## Table of work function and density of states near the Fermi level for films that contain copper

Listed below are the work function and density of states near the Fermi level of 6 films that contain copper. All values were obtained from r2SCAN+D3(BJ) calculations in VASP 6.6.1. Atomic positions and cell parameters were taken from earlier relaxations with r2SCAN.

```
crystal          crystal structure    film  work function (eV)  DOS within 0.2 eV of the Fermi level (states/eV per atom)
AlCuAg(100)                   I4mm   7.8 Å                4.11                                                      0.298
Ga2Cu(001)                  P4/mmm   5.8 Å                4.53                                                      0.473
Al2Cu(111)            antifluorite  16.5 Å                4.44                                                      0.405
Cu2GeSe3(010)                 Imm2   5.8 Å                4.89                                                      0.162
Mg2Cu2SnSb(100)             Pmn2_1   8.7 Å                4.32                                                      0.361
Cu3Ge(100)                    Pmmn  10.4 Å                4.80                                                      0.336
```

Of the crystals in the table, Cu2GeSe3(010) has the largest work function (4.89 eV) and AlCuAg(100) the smallest work function (4.11 eV). The data give no indication of a systematic dependence of the work function on the density of states near the Fermi level.